**Band gaps of crystals of space group P-4m2**

This entry covers 8 crystals of space group P-4m2. Their band gaps come from r2SCAN calculations run in the unnamed code. All calculations start from structures that had already been relaxed with LDA. Keep in mind that the mean atomic mass comes straight from the formula, not from the calculations.

```
crystal      band gap (eV)  mean atomic mass (u)
MnCoNi3Pt3           0.000                109.40
Zr3HfSe8             0.640                 90.33
La2Mn3AuSi4          0.000                 75.19
CaHfNi2C2            0.000                 60.00
Zr3HfS8              1.082                 59.05
Fe2Co3Ni3            0.000                 58.07
HfTiO4               2.855                 48.39
Zr3HfO8              4.691                 48.35
```

In the series Zr3HfO8 4.691 eV, Zr3HfS8 1.082 eV, Zr3HfSe8 0.640 eV, only one element changes, moving down its group, and the band gap goes down at every step. In general, where the mean atomic mass is higher, the band gap is smaller, with some exceptions. It does not hold for Zr3HfSe8 and Fe2Co3Ni3. Here the crystal with the higher mean atomic mass, Zr3HfSe8 (90.33 u against 58.07 u), is also the one whose band gap is larger (0.640 eV against 0.000 eV).